Ionisation energy, electron affinity and band gap of films that contain yttrium

Below, 13 films that contain yttrium are listed together with their ionisation energy, electron affinity and band gap. All values were computed in SIESTA 5.4.2 with LDA. The crystal structures used here had previously been relaxed with PBEsol.

| crystal | crystal structure | film | ionisation energy (eV) | electron affinity (eV) | band gap (eV) |
|---|---|---|---|---|---|
| YAlO3(11-20) | R-3c | 10.5 Å | 6.82 | 2.74 | 4.1 |
| YTaO4(010) | P2/c | 10.8 Å | 7.80 | 3.80 | 4.0 |
| YScO3(100) | C2/m | 17.5 Å | 6.13 | 2.47 | 3.7 |
| Y2Hf2O7(010) | C2/m | 14.1 Å | 5.73 | 2.14 | 3.6 |
| YNbO4(001) | P2/c | 7.9 Å | 7.35 | 3.79 | 3.6 |
| YInTeSe(11-20) | R3m | 4.2 Å | 5.13 | 3.46 | 1.7 |
| YCuTe2(11-20) | P3m1 | 4.3 Å | 5.10 | 3.60 | 1.5 |
| YScInN3(010) | Imm2 | 4.7 Å | 3.95 | 2.50 | 1.5 |
| Y2ScAlN4(11-20) | R3m | 6.5 Å | 3.24 | 2.04 | 1.2 |
| YSc2InN4(100) | I-4m2 | 11.5 Å | 3.84 | 2.88 | 1.0 |
| YAgTe2(100) | P-42_1m | 3.5 Å | 5.00 | 4.29 | 0.7 |
| Y2ScInN4(11-20) | R3m | 5.0 Å | 3.52 | 2.91 | 0.6 |
| Y2Ni2BiSb(11-20) | R3m | 8.9 Å | 3.53 | 3.38 | 0.1 |

Band gap and ionisation energy are positively correlated in this set: crystals whose band gap is larger mostly have a higher ionisation energy. One exception concerns Y2ScAlN4(11-20) and YAgTe2(100). The band gap is larger for Y2ScAlN4(11-20) (1.2 eV) than for YAgTe2(100) (0.7 eV), whereas the ionisation energy is lower for Y2ScAlN4(11-20) (3.24 eV) than for YAgTe2(100) (5.00 eV). With 7.80 eV, YTaO4(010) has the highest ionisation energy of all entries, whereas the ionisation energy of Y2ScAlN4(11-20), 3.24 eV, is the lowest. Separating the 5 crystals that contain oxygen from the others gives mean ionisation energies of 6.77 eV and 4.16 eV, respectively.